## Values of densities of states near the Fermi level in a set of crystals of space group R3m

We calculated the densities of states near the Fermi level of 12 crystals of space group R3m with SCAN, using VASP 6.6.1, and list them in the following table. All calculations used structures relaxed beforehand with PBE. Mean atomic masses follow directly from the formulas and are not calculation results.

| crystal | DOS within 0.2 eV of the Fermi level (states/eV per atom) | mean atomic mass (u) |
|---|---|---|
| GeSnPb2 | 0.254 | 151.4 |
| Ge3SnPb4 | 0.191 | 145.7 |
| Cd2AgAuSb2 | 0.270 | 128.9 |
| CuBiSe2 | 0.299 | 107.6 |
| Mn2CoAuSb2 | 0.377 | 101.5 |
| GaInSbAs | 0.107 | 95.3 |
| Mn2CoCuSb2 | 0.325 | 79.3 |
| FeAgSeO | 0.669 | 64.7 |
| ZnSiAs2 | 0.122 | 60.8 |
| MgRuP2 | 0.840 | 46.8 |
| Al2Ga2AsN3 | 0.149 | 38.8 |
| Si9C | 0.029 | 26.5 |

MgRuP2 has the highest density of states near the Fermi level (0.840 states/eV per atom) and Si9C the lowest density of states near the Fermi level (0.029 states/eV per atom). No clear trend connects mean atomic mass with density of states near the Fermi level in this set. The 3 crystals that contain arsenic have a mean density of states near the Fermi level of 0.126 states/eV per atom, the others one of 0.362 states/eV per atom.